# Crystals that contain manganese: net spin moment per atom and formation energy

For 10 crystals that contain manganese, the net spin moment per atom and formation energy were calculated with PBEsol using GPAW, and the results are collected in the table below. It should be kept in mind that the mean atomic mass follows from the formula and is therefore not an outcome of the calculations.

| crystal | structure | net moment per atom (μB) | mean atomic mass (u) | formation energy (eV/atom) |
|---|---|---|---|---|
| Mn5HgTe4Se2 | P3m1 | 2.05 | 95.30 | 0.0555 |
| MnFe2Ni5 | Cmmm | 1.38 | 57.51 | −0.0236 |
| Mn15Co | Pm-3m | 1.00 | 55.19 | 0.1068 |
| Sr2Mn2O5 | P4/mmm | 0.76 | 40.57 | −2.2527 |
| Mn2PtIr | C2/m | 0.74 | 124.29 | −0.1253 |
| TiMnB2O6 | R-3 | 0.50 | 22.04 | −2.4086 |
| MnFeB | P4/mbm | 0.50 | 40.53 | −0.3954 |
| La2MnAlO6 | C2/m | 0.40 | 45.57 | −2.9663 |
| Ba3Mn2O8 | R-3m | 0.31 | 49.99 | −2.3340 |
| NbMnSi2 | Pmn2_1 | 0.29 | 51.00 | −0.4785 |

A tendency can be observed for the formation energy to be higher in crystals whose net spin moment per atom is larger, though not without exceptions. The tendency does not hold for TiMnB2O6 and NbMnSi2. The net spin moment per atom is 0.50 μB for TiMnB2O6 and 0.29 μB for NbMnSi2, but the formation energy of TiMnB2O6, −2.4086 eV/atom, is lower than the −0.4785 eV/atom of NbMnSi2.